**Films with (110) faces: ionisation energy and band gap**

Below are the ionisation energy and band gap of 12 films with (110) faces. Each value comes from a PBE calculation carried out in VASP.

```
crystal          crystal structure                    film  ionisation energy (eV)  band gap (eV)
CaZn2CdO4(110)                   –  9 Å, Ca at the surface                   3.897           0.25
Ge(110)                    diamond        18.3 Å, H-capped                   4.311           0.28
In2SbP(110)                      –  8 Å, Sb at the surface                   4.278           0.64
SnS2(110)                    Fd-3m                  10.5 Å                   6.002           0.89
GaCuSe2(110)                 I-42d                  10.0 Å                   5.162           0.90
CdSe(110)              zinc blende                  13.1 Å                   5.695           1.12
Na6HgPb2O6(110)                  –  7 Å, Pb at the surface                   4.353           1.37
LiInTe2(110)                 I-42d                   9.2 Å                   5.598           1.67
C(110)                     diamond         8.8 Å, H-capped                   3.130           2.12
LaSO(110)                     Cmce                   5.4 Å                   4.100           2.14
SiGe(110)              zinc blende         4.0 Å, H-capped                   5.042           2.16
CsCl(110)                rock salt                  12.5 Å                   5.436           4.11
```

Of the crystals in the table, SnS2(110) has the highest ionisation energy, at 6.002 eV, while C(110) has the lowest, at 3.130 eV. Sorting the crystals by ionisation energy leaves their band gap without any recognisable pattern. Among the crystals, 3 contain oxygen. Their ionisation energy averages 4.117 eV, while that of the others averages 4.962 eV.